Table of minimum optical phonon frequency, maximum zone-centre phonon frequency without LO shift, Poisson's ratio and shear modulus, crystals that contain selenium

Calculations with PET-MAD-S 1.6+D3(BJ) in UPET 0.3.1 gave the minimum optical phonon frequency, maximum zone-centre phonon frequency without LO shift, Poisson's ratio and shear modulus shown here. The set covers 12 crystals that contain selenium.

\begin{tabular}{lrrrrr}
\hline
crystal & structure & min. optical phonon at Γ (cm⁻¹) & max. phonon at Γ, no LO shift (cm⁻¹) & Poisson's ratio & shear modulus (GPa) \\
\hline
BiSb3Te4Se2 & Cm & 40.98 & 179 & 0.245 & 17.30 \\
BiSb3Te4Se2 & Pm & 41.03 & 180 & 0.253 & 17.20 \\
Ga3In3Te2Se4 & Cm & 40.61 & 292 & 0.257 & 16.28 \\
MgCd4Te3Se2 & R3m & 21.74 & 308 & 0.357 & 13.35 \\
ZrHf2Se3S3 & P3m1 & 19.74 & 314 & 0.216 & 23.33 \\
Sb2SeSI2 & Pmn2\_1 & 26.63 & 318 & 0.271 & 11.08 \\
Mg2SeS & P-4m2 & 107.42 & 337 & 0.342 & 18.83 \\
Zn7Se2S5 & I-4m2 & 48.59 & 340 & 0.305 & 32.91 \\
Mo5Te2Se8 & Cm & 45.82 & 347 & 0.197 & 29.62 \\
ZrPtSe2S2 & Pm & 41.24 & 351 & 0.253 & 21.08 \\
WSeS & P-3m1 & 17.49 & 417 & 0.250 & 32.67 \\
BeCu2SiSeS3 & Cm & 94.45 & 572 & 0.299 & 41.19 \\
\hline
\end{tabular}

The shear modulus spans from 11.08 GPa for Sb2SeSI2 to 41.19 GPa for BeCu2SiSeS3. In most cases, where the shear modulus is higher, the maximum zone-centre phonon frequency without LO shift is higher. Compare BiSb3Te4Se2 (Cm) and Sb2SeSI2. BiSb3Te4Se2 (Cm) has the higher shear modulus, 17.30 GPa against 11.08 GPa. Its maximum zone-centre phonon frequency without LO shift, 179 cm⁻¹, is still lower than the 318 cm⁻¹ of Sb2SeSI2. Among the 3 crystals that contain antimony, the mean shear modulus is 15.19 GPa. Among the others it is 25.47 GPa. Not every crystal here is known to be makeable. Some exist only on paper. These calculations do not settle that question.